For 9 point defects in crystals that contain selenium, the following table gives the change in volume per atom, substitution energy and distance to the site's neighbours. All values were calculated with r2SCAN, using the unnamed plane-wave code.

```
crystal     crystal structure                      defect  change in volume (%)  substitution energy (eV)  mean distance to neighbours (Å)
Mo3Se4                    R-3  Ti-doped, cell of 28 atoms                  −0.2                    −1.549                             2.77
Ti3Se4                 P6_3/m  Hf-doped, cell of 28 atoms                   1.3                    −0.035                             2.65
PbSe                rock salt   V-doped, cell of 32 atoms                  −1.8                     0.222                             2.83
Ga4CdSb4Se                R3m  Sn-doped, cell of 30 atoms                   0.0                     0.882                             2.62
Cu3AsSe4                I-42m   N-doped, cell of 32 atoms                  −4.1                     1.803                             1.92
Cd3SeS2                 P-3m1  As-doped, cell of 24 atoms                   1.0                     2.181                             2.76
ZnSe                 wurtzite  Ag-doped, cell of 36 atoms                   0.7                     2.209                             2.58
BeCd5Se3S3               P3m1   P-doped, cell of 48 atoms                   0.0                     2.443                             2.50
Cu2ZnSnSe4              I-42m   C-doped, cell of 32 atoms                  −3.4                     3.992                             1.98
```

Crystals with a larger distance to the site's neighbours mostly have a lower substitution energy. Not every pair fits, however. For As-doped Cd3SeS2 and Sn-doped Ga4CdSb4Se the distance to the site's neighbours is 2.76 Å and 2.62 Å, and the substitution energy is 2.181 eV and 0.882 eV, so the larger distance to the site's neighbours here goes with the higher substitution energy. Ti-doped Mo3Se4 and As-doped Cd3SeS2 have nearly the same distance to the site's neighbours (2.77 Å and 2.76 Å), but clearly different substitution energy (−1.549 eV and 2.181 eV).

These are neutral defects, and the energies quoted assume that atoms are exchanged with the pure elements.